MACE 0.3.16 was used to calculate the distance to the site's neighbours and substitution energy of 9 carbon-doped crystals with MACE-MPA-0, and the results were entered in the table.

| crystal | crystal structure | defect | mean distance to neighbours (Å) | substitution energy (eV) |
|---|---|---|---|---|
| SnS2 | Fd-3m | C-doped, cell of 24 atoms | 2.1716 | 4.6 |
| Li16Nb2N8O | R-3 | C-doped, cell of 27 atoms | 2.1593 | 3.3 |
| YAl3In2N6 | P3m1 | C-doped, cell of 48 atoms | 2.2395 | 3.1 |
| Si3Sn3N8 | P-6 | C-doped, cell of 28 atoms | 1.8095 | 2.7 |
| TiHgN2 | P3m1 | C-doped, cell of 36 atoms | 2.0944 | 2.5 |
| ScInN2 | Cm | C-doped, cell of 36 atoms | 2.1645 | 2.2 |
| Ta2NbN3 | P-6 | C-doped, cell of 36 atoms | 2.1447 | 1.8 |
| Ga2AsN | R3m | C-doped, cell of 28 atoms | 2.0617 | 1.6 |
| Hf3TiN4 | C2/m | C-doped, cell of 48 atoms | 2.1984 | 1.3 |

The distance to the site's neighbours and the substitution energy showed no evident connection among these crystals. C-doped Li16Nb2N8O and C-doped Ta2NbN3 had nearly the same distance to the site's neighbours, 2.1593 Å and 2.1447 Å, but clearly different values of substitution energy, 3.3 eV and 1.8 eV.

The energies listed were for neutral defects, where atoms were exchanged with the pure elements.